### Calculated ionisation energy and band gap of single layers

Calculated ionisation energy and band gap are given for 10 single layers. The calculations used PBEsol and were run in VASP.

```
crystal    ionisation energy (eV)  band gap (eV)
ZnMoTeO6                     7.85           3.02
VPC2                         6.32           0.31
ZnI2                         6.01           1.96
RbI                          5.65           4.00
HfPtSnSe6                    5.53           0.69
ZrHf3Se7S                    5.52           0.38
ZrHf3Se8                     5.48           0.38
CuTe2Br                      5.11           0.94
Si5C3                        4.91           1.30
ZrI2                         4.12           0.43
```

At the upper end of the band gap range is RbI with 4.00 eV. At the lower end is VPC2 with 0.31 eV. No clear dependence of the ionisation energy on the band gap can be read from the table. Splitting the table by whether the crystals contain zirconium gives mean band gaps of 0.40 eV for those 3 crystals and 1.75 eV for the others.